### Calculated maximum shift of a host atom, maximum gap near the Fermi level and defect formation energy for point defects in crystals that contain carbon

Using PBE in GPAW, we computed the maximum shift of a host atom, maximum gap near the Fermi level and defect formation energy of 8 point defects in crystals that contain carbon. The table summarizes these results.

```
crystal  crystal structure                                     defect  max. shift of a host atom (Å)  max. gap near the Fermi level (eV)  defect formation energy (eV)
Si6GeC5               P31m           H interstitial, cell of 37 atoms                           0.05                               0.650                         2.120
Si4SnC5               P3m1  C vacancy (site 3 of 5), cell of 29 atoms                           0.16                               1.298                         0.162
CaMgC4                  Cm          Mg interstitial, cell of 25 atoms                           0.91                               1.587                         1.586
SrC2                I4/mmm                C vacancy, cell of 23 atoms                           0.33                               1.018                         3.274
Si5SnC6                 Cm           C interstitial, cell of 25 atoms                           0.52                               0.411                         5.425
HfSiC2                 R3m               Si vacancy, cell of 27 atoms                           0.54                               0.601                         6.444
GeC            zinc blende          Li interstitial, cell of 55 atoms                           0.08                               1.584                         1.929
Si2SnC3               P3m1  C vacancy (site 4 of 6), cell of 35 atoms                           0.25                               0.363                         3.861
```

The Mg interstitial in CaMgC4 has the largest maximum gap near the Fermi level in the table, at 1.587 eV. The C vacancy in Si2SnC3 has the smallest, at 0.363 eV. A higher defect formation energy usually goes with a smaller maximum gap near the Fermi level in this set.

The trend does not hold for the Si vacancy in HfSiC2 and the C vacancy in Si2SnC3. The Si vacancy in HfSiC2 has a defect formation energy of 6.444 eV, which is higher than the 3.861 eV of the C vacancy in Si2SnC3. Its maximum gap near the Fermi level of 0.601 eV is still larger than the 0.363 eV of the C vacancy in Si2SnC3. The mean maximum gap near the Fermi level is 0.665 eV over the 5 crystals that contain silicon. It is 1.396 eV over the remaining crystals.